Point defects in crystals that contain titanium: maximum shift of a host atom, density of states near the Fermi level and defect formation energy

This table gives calculated maximum shift of a host atom, density of states near the Fermi level and defect formation energy of 10 point defects in crystals that contain titanium. The calculations were done with PBE in VASP 6.6.1.

| crystal | crystal structure | defect | max. shift of a host atom (Å) | DOS within 0.4 eV of the Fermi level (states/eV per atom) | defect formation energy (eV) |
|---|---|---|---|---|---|
| Ti | fcc | B interstitial, cell of 28 atoms | 0.121 | 1.5 | -0.571 |
| TiNbCo4 | F-43m | Nb-on-Ti antisite, cell of 24 atoms | 0.022 | 1.5 | 0.452 |
| TiCu | P4/nmm | Ti vacancy, cell of 31 atoms | 0.232 | 0.7 | 2.787 |
| TiNbSi4 | Amm2 | Ti-on-Si antisite (site 3 of 4), cell of 30 atoms | 0.134 | 0.4 | 0.517 |
| ZrTi3Si3Ge | Pm | Ti-on-Zr antisite, cell of 32 atoms | 0.070 | 0.4 | 0.306 |
| TiTaNbAl9 | Fmm2 | Al vacancy (next to 8 Al, 2 Ta and 2 Ti), cell of 35 atoms | 0.174 | 0.4 | 2.534 |
| Zr3Ti2N5 | R-3m | N vacancy (site 1 of 3), cell of 39 atoms | 0.103 | 0.4 | 2.716 |
| TiTaSiC3 | Imm2 | C vacancy (next to 2 Si and 2 Ta), cell of 29 atoms | 0.168 | 0.4 | 1.193 |
| HfTi2CN2 | P3m1 | C interstitial, cell of 25 atoms | 0.674 | 0.3 | 5.229 |
| TiMoN2 | P-3m1 | H interstitial, +0.5% biaxial strain in the (0001) plane, cell of 37 atoms | 0.085 | 0.3 | 1.424 |

Defect formation energy and maximum shift of a host atom mostly change together, with higher defect formation energies going along with larger maximum shifts of a host atom. The N vacancy in Zr3Ti2N5 and the C vacancy in TiTaSiC3 go against this. The N vacancy in Zr3Ti2N5 has the higher defect formation energy (2.716 eV against 1.193 eV), yet its maximum shift of a host atom, 0.103 Å, is smaller than that of the C vacancy in TiTaSiC3, 0.168 Å. The tendency likewise fails for the Nb-on-Ti antisite in TiNbCo4 and the B interstitial in Ti. With 0.452 eV against -0.571 eV, the Nb-on-Ti antisite in TiNbCo4 has the higher defect formation energy, while its maximum shift of a host atom (0.022 Å) is smaller than that of the B interstitial in Ti (0.121 Å). The maximum shift of a host atom ranges from 0.022 Å for the Nb-on-Ti antisite in TiNbCo4 to 0.674 Å for the C interstitial in HfTi2CN2. Only neutral defects are considered, and the reference for exchanged atoms is the pure elements.